## Crystals that contain oxygen: mean nearest-neighbour distance, density and minimum direct gap

Here are 11 crystals that contain oxygen, each with its mean nearest-neighbour distance, density and minimum direct gap as calculated with PBEsol in VASP. These calculations do not show whether all of these crystals can be made. Some of them exist only on paper.

| crystal | structure | mean nearest-neighbour distance (Å) | density (g/cm³) | minimum direct gap (eV) |
|---|---|---|---|---|
| LaYO3 | P-6m2 | 2.322 | 4.53 | 2.079 |
| La2ZrZnO6 | Fm-3m | 2.171 | 6.75 | 2.184 |
| La2CdNiO6 | R-3 | 2.015 | 7.25 | 1.214 |
| TiSn3O8 | Cmmm | 2.006 | 6.26 | 1.992 |
| CrGaO3 | R32 | 1.946 | 5.86 | 1.673 |
| NaLuCo4O8 | F-43m | 1.935 | 6.52 | 0.831 |
| MoPbO4 | I4_1/a | 1.915 | 6.92 | 2.678 |
| Rb2BrClO6 | Cm | 1.873 | 3.63 | 3.898 |
| Hf3GeO8 | P3 | 1.850 | 3.83 | 4.649 |
| NaPTeH2O3 | Cm | 1.527 | 3.20 | 2.868 |
| CaCO3 | P321 | 1.506 | 2.71 | 5.195 |

The range of mean nearest-neighbour distance runs from 1.506 Å for CaCO3 up to 2.322 Å for LaYO3. On the whole, the minimum direct gap drops as the mean nearest-neighbour distance rises, though not in every case. The tendency does not hold for LaYO3 and NaLuCo4O8. With 2.322 Å, LaYO3 has a larger mean nearest-neighbour distance than NaLuCo4O8 (1.935 Å), while its minimum direct gap, 2.079 eV, is larger than that of NaLuCo4O8 (0.831 eV). La2ZrZnO6 and CrGaO3 are another exception. La2ZrZnO6 has the larger mean nearest-neighbour distance (2.171 Å against 1.946 Å), yet its minimum direct gap is larger than that of CrGaO3: 2.184 eV against 1.673 eV. NaLuCo4O8 and MoPbO4 are almost level in mean nearest-neighbour distance, at 1.935 Å and 1.915 Å. In minimum direct gap they are well apart, at 0.831 eV and 2.678 eV.